### Table of formation energy and mean nearest-neighbour distance for crystals that contain tantalum

Below are the formation energy and mean nearest-neighbour distance of 8 crystals that contain tantalum. These were computed, not measured. We used PET-OMat-S as run in UPET.

| crystal | formation energy (eV/atom) | mean nearest-neighbour distance (Å) |
|---|---|---|
| LaLuTa2S8 (Cm) | -1.27 | 2.4437 |
| ZrTiTaN3 (P3m1) | -1.50 | 2.1911 |
| TaSi2 (Fddd) | -0.47 | 2.5614 |
| Ta5W3 (Cmm2) | -0.03 | 2.7743 |
| Ta2SiS (Amm2) | -0.15 | 2.4649 |
| LiScTa (P6_3/mmc) | 0.37 | 2.7313 |
| ScTaV4 (F-43m) | 0.11 | 2.7044 |
| Ta4V6GaSi (P-3m1) | -0.26 | 2.5932 |

Formation energy and mean nearest-neighbour distance tended to rise together. A higher formation energy usually came with a larger mean nearest-neighbour distance. Compare Ta2SiS with TaSi2. The formation energy of Ta2SiS was -0.15 eV/atom, that of TaSi2 was -0.47 eV/atom. The mean nearest-neighbour distance came to 2.4649 Å and 2.5614 Å. So the mean nearest-neighbour distance of Ta2SiS was smaller, against the tendency. LiScTa had the highest formation energy in the table, 0.37 eV/atom. ZrTiTaN3 had the lowest, -1.50 eV/atom.